This table holds calculated values of the minimum optical phonon frequency, band gap, mean nearest-neighbour distance and maximum zone-centre phonon frequency without LO shift for 8 crystals of space group R-3m that contain sulfur. All calculations used rev-vdW-DF2 and were run in VASP.

```
crystal  min. optical phonon at Γ (cm⁻¹)  band gap (eV)  mean nearest-neighbour distance (Å)  max. phonon at Γ, no LO shift (cm⁻¹)
BS                                 203.4            2.0                                 1.83                                1030.8
AlS                                 87.8            1.3                                 2.33                                 489.9
CuS2                               115.5            0.0                                 2.35                                 271.5
GaS                                 73.6            1.4                                 2.35                                 353.6
InS                                 45.0            0.6                                 2.54                                 284.7
Ge2SeS                            -100.2            0.0                                 2.74                                 194.3
Bi2S3                               41.8            0.6                                 2.79                                 258.1
NaSbS2                              71.0            1.0                                 2.81                                 252.7
```

As a rule, the band gap tends to be larger where the maximum zone-centre phonon frequency without LO shift is higher. Compare CuS2 and NaSbS2: CuS2 has a higher maximum zone-centre phonon frequency without LO shift, 271.5 cm⁻¹ against 252.7 cm⁻¹, and still its band gap of 0.0 eV is smaller than the 1.0 eV of NaSbS2. The series BS 2.0 eV, AlS 1.3 eV, GaS 1.4 eV, InS 0.6 eV replaces one element by the next member of its group, and the band gap goes up and down along the way. When checking the phonon table, keep in mind that imaginary frequencies are printed with a minus sign. Finding one shows that the structure is not stable in this form.